## Minimum direct gaps of crystals that contain silver

For 15 crystals that contain silver, we calculate the minimum direct gaps with HSE06@PBE, running the calculations in GPAW, and collect the results in the table below. Before these calculations, PBE relaxes the crystal structures. Unlike the other columns, the mean atomic mass needs no calculation beyond the formula itself.

```
crystal,structure,mean atomic mass (u),minimum direct gap (eV)
AgI,zinc blende,117.4,2.43
NaAg3I4,P-43m,106.8,2.89
KAgIBr,R3m,88.4,3.31
CsAgO,I4/mmm,85.6,2.90
AgHgAsS3,Cc,79.9,2.23
AgCl,zinc blende,71.7,2.73
Ba2InAgO4,P4/mmm,70.2,3.02
AgGaS2,R3m,60.4,1.74
TaNbAg2O6,C2,58.6,3.04
NaAgCl2,R-3m,50.4,4.09
AgPS3,C2/m,47.0,2.88
Ag2SO4,Fddd,44.5,3.09
K5AgS3,P-62m,44.4,2.15
LiAgGeO3,Pmm2,39.2,2.53
Li2AgF3,P6_3/mcm,29.8,3.49
```

In these crystals, the minimum direct gap does not follow the mean atomic mass in any clear way. The minimum direct gap ranges from 1.74 eV for AgGaS2 up to 4.09 eV for NaAgCl2.